# Table of surface energy and mean nearest-neighbour distance for films with (11-20) faces

Calculations with MACE-MPA-0 in MACE yield the surface energy and mean nearest-neighbour distance for 14 films with (11-20) faces. These values make up the table.

| crystal | crystal structure | film | surface energy (J/m²) | mean nearest-neighbour distance (Å) |
|---|---|---|---|---|
| FeCo6(11-20) | R-3m | 4.9 Å | 2.4 | 2.41 |
| TiWN2(11-20) | P-6m2 | 5.7 Å | 2.1 | 2.02 |
| CoPt(11-20) | R-3m | 5.4 Å | 2.0 | 2.54 |
| CuPt(11-20) | R-3m | 5.5 Å | 1.8 | 2.58 |
| Al2Ni3Cu3(11-20) | R-3m | 6.1 Å | 1.7 | 2.44 |
| SrCaO2(11-20) | P-6m2 | 5.1 Å | 1.1 | 2.27 |
| MgAlInO4(11-20) | R3m | 6.6 Å | 1.1 | 1.92 |
| MgZnO2(11-20) | P-6m2 | 7.0 Å | 1.0 | 1.98 |
| CaSi2(11-20) | R-3m | 5.8 Å | 0.8 | 2.57 |
| Al2AsP(11-20) | R3m | 15.8 Å | 0.7 | 2.38 |
| LiGaGe(11-20) | P6_3mc | 8.4 Å | 0.6 | 2.60 |
| HgSnN2(11-20) | R3m | 7.1 Å | 0.6 | 2.10 |
| Ga3SbAs2(11-20) | P3m1 | 8.2 Å | 0.5 | 2.50 |
| MgCdSeS(11-20) | R3m | 4.2 Å | 0.3 | 2.45 |

Sorting the crystals by surface energy leaves their mean nearest-neighbour distances without a recognizable pattern.